**Data set of crystals of space group P31m with formation energy, lattice parameter c and band gap**

With r2SCAN in GPAW 26.7.0, the formation energy, lattice parameter c and band gap were calculated for 9 crystals of space group P31m. The table collects the results.

| crystal | formation energy (eV/atom) | c (Å) | band gap (eV) |
|---|---|---|---|
| Cd3Te2Se | -0.6155 | 7.408 | 0.9 |
| PtPb2 | -0.2347 | 6.162 | 0.0 |
| Ca6P3Br2Cl | -1.8267 | 7.470 | 2.3 |
| Al6As3PN2 | -0.6834 | 6.043 | 0.2 |
| GePb6C5 | 1.2203 | 6.322 | 0.0 |
| Ca6Sb3Br2Cl | -1.6597 | 7.568 | 1.9 |
| Ca6As3Br2Cl | -1.8298 | 7.498 | 2.2 |
| TaNb5C3N3 | -0.9836 | 5.481 | 0.0 |
| Ca6Bi3Br2Cl | -1.5428 | 7.594 | 1.5 |

At the top end of the lattice parameter c range stands Ca6Bi3Br2Cl with 7.594 Å. The bottom end is TaNb5C3N3 with 5.481 Å. A larger lattice parameter c usually goes with a larger band gap in this table, with some exceptions. Not every pair follows this. Ca6Bi3Br2Cl has a larger lattice parameter c than Ca6P3Br2Cl, 7.594 Å against 7.470 Å, yet its band gap is smaller: 1.5 eV against 2.3 eV. GePb6C5 and Al6As3PN2 form a further exception. The lattice parameter c of GePb6C5, 6.322 Å, is larger than the 6.043 Å of Al6As3PN2, whereas the band gap of GePb6C5, 0.0 eV, is smaller than the 0.2 eV of Al6As3PN2. For Cd3Te2Se the lattice parameter c is 7.408 Å, for Ca6P3Br2Cl it is 7.470 Å, almost the same. The band gap differs clearly, with 0.9 eV for Cd3Te2Se and 2.3 eV for Ca6P3Br2Cl. Averaged over the 4 crystals that contain calcium, the lattice parameter c is 7.532 Å, against 6.283 Å for the rest.